Listed below are 11 crystals that contain lithium together with their volume per atom and maximum zone-centre phonon frequency without LO shift, as calculated with PBE using Quantum ESPRESSO 7.5.

| crystal | structure | volume per atom (Å³) | max. phonon at Γ, no LO shift (cm⁻¹) |
|---|---|---|---|
| Li2NbF6 | P-31m | 11.3 | 568.72 |
| NaLiNb2S6 | R3 | 21.0 | 443.12 |
| LiBr | NiAs type | 20.8 | 383.22 |
| Li3P | P6/mmm | 19.7 | 535.64 |
| Li2O | Pn-3m | 12.1 | 719.43 |
| LiMg | CsCl type | 20.2 | 317.90 |
| LiI | NiAs type | 27.1 | 323.04 |
| LiTl2FeF6 | P-3m1 | 16.4 | 541.87 |
| LiPb | CsCl type | 22.9 | 241.78 |
| LiTaO3 | Cmcm | 14.4 | 857.05 |
| LiAl2Ir | Heusler | 13.8 | 433.70 |

The table shows a tendency for the volume per atom to be smaller in crystals whose maximum zone-centre phonon frequency without LO shift is higher. NaLiNb2S6 and LiMg run against this tendency. NaLiNb2S6 has the higher maximum zone-centre phonon frequency without LO shift of the two (443.12 cm⁻¹ and 317.90 cm⁻¹), while its volume per atom is larger (21.0 Å³ and 20.2 Å³). LiMg and LiI have nearly the same maximum zone-centre phonon frequency without LO shift, 317.90 cm⁻¹ and 323.04 cm⁻¹, but clearly different values of volume per atom, 20.2 Å³ and 27.1 Å³. The maximum zone-centre phonon frequency without LO shift ranges from 241.78 cm⁻¹ for LiPb to 857.05 cm⁻¹ for LiTaO3.